Calculated band gaps of crystals that contain nitrogen

For 7 crystals that contain nitrogen, the table lists band gaps. These are calculated values, obtained with HSEsol in VASP. For the geometries, I used structures that had been relaxed with PBEsol beforehand. The mean atomic masses come straight from the chemical formulae rather than from the calculations.

\begin{tabular}{lrr}
\hline
crystal & mean atomic mass (u) & band gap (eV) \\
\hline
BSbN2 (P-4m2) & 40 & 0.000 \\
TiMoN2 (P-6) & 43 & 0.000 \\
YSc2N3 (Immm) & 37 & 0.830 \\
NbN (I4\_1md) & 53 & 0.868 \\
YSc2AlN4 (Cm) & 33 & 1.339 \\
Sc5InN6 (P2/m) & 35 & 1.472 \\
LaTaN2O (Fmmm) & 73 & 1.572 \\
\hline
\end{tabular}

The band gap and the mean atomic mass seem to vary quite independently of each other in these crystals. The 3 crystals that contain scandium have a mean band gap of 1.214 eV, compared with 0.610 eV for the rest.